Crystals that contain scandium and their calculated band gaps

Calculations with PBE in SIESTA 5.4.2 give the band gaps for the 8 crystals that contain scandium in the table below. We did not relax the structures with the same method: that step had already been done with PBEsol. The mean atomic mass is fixed by the composition, so it is given here without any calculation.

| crystal | structure | band gap (eV) | mean atomic mass (u) |
|---|---|---|---|
| Sc2O3 | R-3c | 4.2 | 27.58 |
| Sc3InN4 | Fmmm | 0.7 | 38.21 |
| LaSc2SbO6 | R32 | 1.1 | 44.66 |
| YScInN3 | P3m1 | 1.1 | 48.45 |
| LaScTa2O8 | P2 | 3.9 | 56.15 |
| ScNi6Te2C2 | Pm | 0.0 | 61.49 |
| ScTaN2 | P6_3/mmc | 0.0 | 63.48 |
| Sc2Pt3Si2 | Pbam | 0.0 | 104.47 |

In most of the table, the band gap falls as the mean atomic mass rises, so that a higher mean atomic mass tends to come with a smaller band gap. One exception: LaScTa2O8 has a higher mean atomic mass than Sc3InN4 (56.15 u against 38.21 u), while its band gap is larger (3.9 eV against 0.7 eV). The mean band gap is 3.1 eV for the 3 crystals that contain oxygen and 0.4 eV for all the others.